We ran r2SCAN calculations in GPAW 26.7.0 for 10 films that contain aluminium, and the table gives their density of states near the Fermi level, band gap and mean nearest-neighbour distance.

| crystal | crystal structure | film | DOS within 0.2 eV of the Fermi level (states/eV per atom) | band gap (eV) | mean nearest-neighbour distance (Å) |
|---|---|---|---|---|---|
| Zr3Al(0001) | P6_3/mmc | 10.0 Å | 1.415 | 0.00 | 2.982 |
| TiAl(101) | P4/mmm | 9.2 Å | 1.115 | 0.00 | 2.773 |
| Ti2AlCu(110) | Pmmm | 6.9 Å | 1.037 | 0.00 | 2.660 |
| BaAlSi(11-20) | P-6m2 | 10.7 Å | 0.541 | 0.00 | 2.817 |
| AlMoB(001) | Cmcm | 7.7 Å | 0.458 | 0.00 | 2.146 |
| Al2Pd(311) | antifluorite | 8.9 Å | 0.455 | 0.00 | 2.501 |
| AlInAs2(10-10) | P-3m1 | 13.3 Å | 0.396 | 0.00 | 2.611 |
| Al3In2B10(10-11) | – | 10 Å, In at the surface | 0.137 | 0.00 | 1.914 |
| NaAlSi(100) | P4/nmm | 10.3 Å | 0.124 | 0.00 | 2.709 |
| AlB2(10-11) | – | 10 Å, Al at the surface | 0.085 | 0.00 | 1.896 |

Zr3Al(0001) tops the table in mean nearest-neighbour distance with 2.982 Å, while AlB2(10-11) comes last with 1.896 Å. Crystals with a higher density of states near the Fermi level mostly have a larger mean nearest-neighbour distance as well. Compare AlMoB(001) with NaAlSi(100). With 0.458 states/eV per atom, AlMoB(001) has a higher density of states near the Fermi level than NaAlSi(100) (0.124 states/eV per atom), and still its mean nearest-neighbour distance of 2.146 Å is smaller than that of NaAlSi(100), which is 2.709 Å.